**Elastic constant C11, lattice parameter a, effective electron mass and elastic constant C12, calculated for crystals with the wurtzite structure**

This brief covers 7 crystals with the wurtzite structure. Their elastic constant C11, lattice parameter a, effective electron mass and elastic constant C12 were calculated with PBE, run in GPAW.

| crystal | C11 (GPa) | a (Å) | electron mass (mₑ) | C12 (GPa) |
|---|---|---|---|---|
| SiC | 491.7 | 3.10 | 0.363 | 103.26 |
| GaP | 149.2 | 3.91 | 0.177 | 50.45 |
| SiGe | 157.1 | 3.95 | 0.128 | 40.15 |
| AlAs | 123.8 | 4.05 | 0.187 | 45.29 |
| CdS | 78.9 | 4.19 | 0.124 | 45.04 |
| MgTe | 51.6 | 4.61 | 0.174 | 28.03 |
| CdTe | 54.6 | 4.66 | 0.059 | 28.80 |

Values of effective electron mass range from 0.059 mₑ for CdTe to 0.363 mₑ for SiC. On the whole, the lattice parameter a falls as the effective electron mass rises. AlAs and GaP run against this: AlAs has the larger effective electron mass (0.187 mₑ against 0.177 mₑ), yet its lattice parameter a is larger, 4.05 Å against 3.91 Å.